## Density and volume per atom computed for a set of crystals that contain oxygen

For 7 crystals that contain oxygen, the density and volume per atom were calculated with rigid-ion Morse in LAMMPS 22 Jul 2025 and are given in the table. The mean atomic mass is fixed by the formula of each crystal.

| crystal | structure | mean atomic mass (u) | density (g/cm³) | volume per atom (Å³) |
|---|---|---|---|---|
| GeO2 | I4/mmm | 35 | 2.68 | 21.603 |
| Si2GeSnO8 | C2 | 31 | 3.10 | 16.751 |
| Cr3FeCo2O8 | R-3m | 33 | 5.18 | 10.475 |
| Zr3TiO8 | Pmm2 | 37 | 5.49 | 11.321 |
| Zr2TiO6 | P-3m1 | 36 | 5.63 | 10.688 |
| ZrO2 | P2_1/c | 41 | 5.78 | 11.798 |
| CoNi3O4 | P2/m | 37 | 6.69 | 9.275 |

As a tendency, the volume per atom and the density move in opposite directions. ZrO2 and Cr3FeCo2O8 are one exception to this tendency: ZrO2 has the larger volume per atom (11.798 Å³ against 10.475 Å³), yet its density is higher (5.78 g/cm³ against 5.18 g/cm³). The higher density of ZrO2 does not come from a smaller volume per atom, since its volume per atom is the larger one. It comes from heavier atoms. The mean atomic mass is 41 u for ZrO2 and 33 u for Cr3FeCo2O8. Since density is mass over volume per atom, this settles the comparison. The largest volume per atom in the table belongs to GeO2, at 21.603 Å³, and the smallest to CoNi3O4, at 9.275 Å³.